Crystals of space group Imm2 that contain tellurium: calculated lattice parameter b and lattice parameter a

We calculated the lattice parameter b and lattice parameter a of 10 crystals of space group Imm2 that contain tellurium using rev-vdW-DF2 as implemented in VASP, and the results are collected in the following table. The mean atomic mass is not a calculated result but follows directly from the chemical formula.

```
crystal    mean atomic mass (u)    b (Å)  a (Å)
MoTeSe                      101  27.3798  3.419
W3MoTe8                     139  28.1863  3.537
Mo2Te3Se                    109  27.8794  3.474
TaW3Te8                     146  27.9485  3.574
Hf3WTe8                     145  27.7935  3.776
W2Te3Se                     138  28.0089  3.475
WMo3Te6S2                   108  27.6890  3.436
WMo3Te8                     124  28.1387  3.535
WMoTe3S                     116  27.6623  3.442
TiMo3Te8                    113  27.5350  3.569
```

The lattice parameter a is largest for Hf3WTe8 (3.776 Å) and smallest for MoTeSe (3.419 Å). Across the table, the lattice parameter a generally follows the mean atomic mass: where the mean atomic mass is higher, the lattice parameter a is usually larger too. For W2Te3Se and TiMo3Te8 the tendency does not hold. With 138 u, the mean atomic mass of W2Te3Se is higher than the 113 u of TiMo3Te8, yet its lattice parameter a, 3.475 Å, is smaller than 3.569 Å. The 7 crystals that contain molybdenum have a mean lattice parameter a of 3.487 Å, while the remaining ones average 3.608 Å.